This table gives calculated electron affinity and surface energy for 15 films with (11-20) faces that contain arsenic. All values come from PBEsol calculations that we run in VASP.

| crystal | crystal structure | film | electron affinity (eV) | surface energy (J/m²) |
|---|---|---|---|---|
| AuAsTe2(11-20) | P3m1 | 4.7 Å | 4.65 | 0.153 |
| GaIn4Sb3As2(11-20) | R3m | 6.7 Å | 4.53 | 0.492 |
| GaIn2AsP2(11-20) | P3m1 | 8.2 Å | 3.98 | 0.583 |
| GaAs(11-20) | wurtzite | 12.0 Å | 3.96 | 0.605 |
| BeGeAs2(11-20) | R3m | 7.6 Å | 4.78 | 0.834 |
| Al2Ga2SbAs3(11-20) | R3m | 10.2 Å | 4.45 | 0.666 |
| AlGaAsN(11-20) | R3m | 5.4 Å | 4.74 | 0.576 |
| InBAsP(11-20) | P3m1 | 7.4 Å | 4.18 | 0.311 |
| GaBSbAs(11-20) | R3m | 7.7 Å | 4.35 | 0.796 |
| Ga2AsN(11-20) | P3m1 | 9.0 Å | 4.46 | 0.096 |
| Ga3SbAs2(11-20) | P3m1 | 6.2 Å | 4.78 | 0.627 |
| AlGa2As3(11-20) | P3m1 | 10.1 Å | 4.40 | 0.734 |
| Al5As4P(11-20) | R3m | 4.0 Å | 3.81 | 0.688 |
| LaZnAgAs2(11-20) | P3m1 | 4.3 Å | 3.01 | 0.714 |
| In4As2PN(11-20) | R3m | 10.2 Å | 4.60 | 0.384 |

We find no clear connection between the electron affinity and the surface energy of these crystals. If we split the table, the 3 crystals that contain nitrogen reach a mean surface energy of 0.352 J/m², and the rest reach 0.600 J/m².